Volume per atom, Poisson's ratio and shear modulus for a set of crystals of space group P-43m

The table lists volume per atom, Poisson's ratio and shear modulus for 12 crystals of space group P-43m. All values were calculated with LDA in the unnamed plane-wave code.

| crystal | volume per atom (Å³) | Poisson's ratio | shear modulus (GPa) |
|---|---|---|---|
| In4Bi3Sb | 35.9 | 0.3308 | 16 |
| ZnCd3Te4 | 31.3 | 0.3395 | 17 |
| In4SbAs3 | 28.9 | 0.3040 | 25 |
| Zn3CdTe4 | 28.4 | 0.3138 | 22 |
| In4SbP3 | 26.8 | 0.2990 | 29 |
| In4As3P | 26.7 | 0.3024 | 28 |
| In4SbN3 | 18.8 | 0.3815 | 26 |
| In4PN3 | 17.2 | 0.3351 | 44 |
| SiSn3C4 | 14.0 | 0.2321 | 106 |
| Ga4PN3 | 13.0 | 0.2708 | 85 |
| Al4PN3 | 12.3 | 0.2755 | 86 |
| Si3SnC4 | 11.3 | 0.2013 | 153 |

On the whole, Poisson's ratio runs against shear modulus: where the shear modulus is higher, the Poisson's ratio tends to be lower. In4SbN3 and In4Bi3Sb go against this: In4SbN3 has the higher shear modulus of the two (26 GPa against 16 GPa), yet its Poisson's ratio is higher, 0.3815 against 0.3308. In4SbN3 and Si3SnC4 mark the two ends of the range in Poisson's ratio, with 0.3815 and 0.2013.